Minimum optical phonon frequency, lattice parameter c and maximum zone-centre phonon frequency without LO shift across crystals with the hcp structure

Below are minimum optical phonon frequency, lattice parameter c and maximum zone-centre phonon frequency without LO shift of 13 crystals with the hcp structure. The values come from MACE-MPA-0 calculations run in MACE.

```
crystal  min. optical phonon at Γ (cm⁻¹)   c (Å)  max. phonon at Γ, no LO shift (cm⁻¹)
Yb                                    21  6.3274                                  63.6
Lu                                    53  5.5207                                  71.0
In                                    19  5.5764                                  96.2
Y                                     90  5.6799                                 105.3
Zr                                    64  5.1889                                 108.1
Ta                                   -66  5.1261                                 122.2
Pt                                   -27  4.7406                                 154.7
Ir                                   100  4.4870                                 178.0
Fe                                   164  3.9105                                 201.4
Mo                                   -65  4.9289                                 217.8
Rh                                   125  4.4149                                 222.3
Al                                   126  4.7452                                 234.0
V                                    -99  4.7011                                 280.6
```

The table shows maximum zone-centre phonon frequency without LO shift falling as lattice parameter c rises. Crystals with a larger lattice parameter c mostly have a lower maximum zone-centre phonon frequency without LO shift. Al and Ir break the pattern. Lattice parameter c: 4.7452 Å for Al, 4.4870 Å for Ir. Maximum zone-centre phonon frequency without LO shift: 234.0 cm⁻¹ for Al, 178.0 cm⁻¹ for Ir, so the maximum zone-centre phonon frequency without LO shift of Al is higher. The largest lattice parameter c in the table belongs to Yb (6.3274 Å), the smallest to Fe (3.9105 Å). The lattice parameter c of Pt and V is almost equal, 4.7406 Å and 4.7011 Å. Their maximum zone-centre phonon frequency without LO shift differs clearly: 154.7 cm⁻¹ against 280.6 cm⁻¹. A minus sign in the phonon frequency column denotes an imaginary frequency, which indicates that the structure is not stable in its current form.